For each of 9 crystals of space group F222, the workflow calculated the lattice parameter c, lattice parameter b and mean nearest-neighbour distance with PBE, using GPAW. The results are collected in the following table.

| crystal | c (Å) | b (Å) | mean nearest-neighbour distance (Å) |
|---|---|---|---|
| NbAl4Mo | 9.1314 | 8.43 | 2.70 |
| TiNbSi4 | 8.6327 | 8.35 | 2.55 |
| HfNiSi2Ge2 | 9.1849 | 8.17 | 2.69 |
| ScVGe4 | 8.9250 | 8.72 | 2.67 |
| TiNiSi2Ge2 | 8.8490 | 8.11 | 2.61 |
| HfNbGe4 | 9.0389 | 8.83 | 2.69 |
| ZrNiSi2Ge2 | 9.1826 | 8.21 | 2.69 |
| ScVAl2Sb2 | 9.3813 | 9.17 | 2.79 |
| Al4WMo | 8.9716 | 8.35 | 2.65 |

Of the crystals in the table, ScVAl2Sb2 has the largest mean nearest-neighbour distance, at 2.79 Å, and TiNbSi4 the smallest mean nearest-neighbour distance, at 2.55 Å. For most pairs of crystals in the table, the one whose lattice parameter c is larger also has the larger mean nearest-neighbour distance. A counterexample appears with HfNiSi2Ge2 and NbAl4Mo: with 9.1849 Å against 9.1314 Å, HfNiSi2Ge2 has the larger lattice parameter c, and still its mean nearest-neighbour distance is smaller, at 2.69 Å compared with 2.70 Å.